Calculations with optB88-vdW in SIESTA were carried out for 18 crystals that contain selenium. The table gives the resulting minimum direct gap, mean nearest-neighbour distance and density. The column for mean atomic mass is computed from the formula of each crystal and is independent of the method used.

| crystal | structure | minimum direct gap (eV) | mean nearest-neighbour distance (Å) | density (g/cm³) | mean atomic mass (u) |
|---|---|---|---|---|---|
| Ca5Se4O | I4/mmm | 1.9 | 2.70 | 3.69 | 53.23 |
| Sn4Se3S5 | Pm | 0.7 | 2.68 | 4.81 | 72.67 |
| CdSe | P4_2/mnm | 0.6 | 2.66 | 5.09 | 95.69 |
| HfSeS | P3m1 | 1.6 | 2.60 | 6.69 | 96.51 |
| ZnCdSe2 | P-3m1 | 0.9 | 2.57 | 5.51 | 83.93 |
| LuAlGa2Se6 | R3 | 0.4 | 2.57 | 5.64 | 81.52 |
| ZnCdSe2 | P-4m2 | 0.7 | 2.56 | 5.18 | 83.93 |
| Al4Te2SeS | P3m1 | 1.2 | 2.56 | 3.52 | 59.27 |
| Ge4Se3S | Pmm2 | 0.9 | 2.54 | 4.93 | 69.94 |
| Li2ZnSnSe4 | I-4 | 1.3 | 2.51 | 4.21 | 64.23 |
| Mg4CdSe2S3 | R3m | 2.2 | 2.50 | 3.05 | 46.38 |
| Mg5Se2S3 | R3m | 2.8 | 2.50 | 2.51 | 37.56 |
| AlSe | R3m | 1.9 | 2.49 | 3.39 | 52.98 |
| Zn6Te2Se3S | P3m1 | 0.4 | 2.47 | 5.16 | 76.37 |
| ZnSe | R3m | 1.3 | 2.47 | 5.14 | 72.18 |
| Zn2CdSe2S | I-4m2 | 1.1 | 2.45 | 5.05 | 72.20 |
| Zn3SeS2 | P3m1 | 1.4 | 2.39 | 4.36 | 56.54 |
| SiSe2 | Cc | 1.9 | 2.33 | 3.74 | 62.01 |

Across the table, the mean atomic mass tends to decrease as the minimum direct gap increases, though not in every case. The tendency does not hold for HfSeS and Ge4Se3S: with 1.6 eV the minimum direct gap of HfSeS is larger than the 0.9 eV of Ge4Se3S, while the mean atomic mass of HfSeS, 96.51 u, is higher than that of Ge4Se3S, 69.94 u.